**Calculated shear modulus, elastic constant C11 and volume per atom of crystals that contain hydrogen**

This table contains shear modulus, elastic constant C11 and volume per atom of 16 crystals that contain hydrogen, computed at the MACE-MPA-0 level with MACE. No calculation is involved in the mean atomic mass, which is fixed by the formula.

| crystal | shear modulus (GPa) | mean atomic mass (u) | C11 (GPa) | volume per atom (Å³) |
|---|---|---|---|---|
| ZrNb2H4 (I4_1/a) | 64.57 | 40.2 | 266.0 | 9.85 |
| CeY2H9 (P-3m1) | 52.95 | 27.3 | 209.3 | 9.07 |
| LaCeH6 (R-3m) | 45.18 | 35.6 | 164.7 | 10.32 |
| Ca4AlGa3Si4H4 (P3m1) | 38.48 | 32.1 | 130.2 | 16.97 |
| Ca2OsH6 (Fm-3m) | 41.15 | 30.7 | 117.8 | 10.64 |
| BaGaGeH (P3m1) | 27.38 | 70.2 | 87.5 | 21.64 |
| Cs2ScInH6 (Fm-3m) | 19.34 | 43.2 | 59.9 | 19.22 |
| Na2PtH6 (Fm-3m) | 19.40 | 27.5 | 56.5 | 11.06 |
| VHI (P6_3/mmc) | 5.58 | 59.6 | 49.0 | 23.58 |
| KNaH2 (P4/mmm) | 14.22 | 16.0 | 37.7 | 18.70 |
| Cs2KScH6 (Fm-3m) | 13.54 | 35.6 | 37.4 | 20.37 |
| K2PtH6 (Fm-3m) | 9.28 | 31.0 | 36.9 | 14.99 |
| RbH (rock salt) | 9.83 | 43.2 | 33.2 | 26.88 |
| Rb2PtH6 (Fm-3m) | 7.27 | 41.3 | 32.4 | 16.98 |
| Cs2PtH6 (Fm-3m) | 7.94 | 51.9 | 29.2 | 20.05 |
| CsRbH2 (R-3m) | 8.92 | 55.1 | 25.9 | 29.45 |

In general, the shear modulus is higher where the elastic constant C11 is higher. An exception is seen for VHI and RbH: VHI has the higher elastic constant C11 of the two (49.0 GPa against 33.2 GPa), yet its shear modulus is lower (5.58 GPa against 9.83 GPa). Against the tendency as well, a shear modulus of 7.27 GPa is computed for Rb2PtH6, which is lower than the 8.92 GPa of CsRbH2, although the elastic constant C11 of Rb2PtH6 (32.4 GPa) is higher than that of CsRbH2 (25.9 GPa). The elastic constant C11 decreases steadily down the group in the series Na2PtH6 56.5 GPa, K2PtH6 36.9 GPa, Rb2PtH6 32.4 GPa, Cs2PtH6 29.2 GPa, in which only one element is varied.